## Elemental crystals: calculated mean nearest-neighbour distance and density

Here we present mean nearest-neighbour distance and density for 9 elemental crystals, all calculated with PET-MAD-S 1.6 in UPET.

| crystal | mean nearest-neighbour distance (Å) | density (g/cm³) |
|---|---|---|
| Si (diamond) | 2.36 | 2.3 |
| Cu (P4_132) | 2.42 | 9.1 |
| Cu (Fd-3m) | 2.48 | 8.7 |
| Pd (P6_3/mmc) | 2.76 | 11.8 |
| Mo (fcc) | 2.83 | 10.0 |
| Sn (R-3) | 2.86 | 6.2 |
| Ti (hcp) | 2.89 | 4.6 |
| Sn (fcc) | 3.38 | 7.3 |
| La (fcc) | 3.71 | 6.4 |

Across these crystals, the density gives little guide to the mean nearest-neighbour distance.